Here are 6 crystals of space group R32 together with their net spin moment per atom outside the frozen 4f shells and formation energy. These values are calculated, not measured: the method is PBE+U, and the program is VASP 6.6.1. Unlike the other columns, the mean atomic mass was not calculated with the method above but worked out from the formula.

```
crystal	net moment per atom, without frozen 4f (μB)	formation energy (eV/atom)	mean atomic mass (u)
DyV3B4O12	0.10	-2.911	28
PrMn3B4O12	0.60	-2.645	27
DyFe3B4O12	0.25	-2.588	28
HoFe3B4O12	0.25	-2.587	28
ErFe3B4O12	0.25	-2.586	29
DyCo3B4O12	0.00	-2.368	29
```

Comparing the columns, crystals with a higher mean atomic mass mostly have a higher formation energy as well. Compare DyV3B4O12 and PrMn3B4O12. DyV3B4O12 has the higher mean atomic mass, 28 u against 27 u. But its formation energy, -2.911 eV/atom, is lower than the -2.645 eV/atom of PrMn3B4O12. If we sort by formation energy, DyCo3B4O12 comes out on top with -2.368 eV/atom and DyV3B4O12 ends up last with -2.911 eV/atom.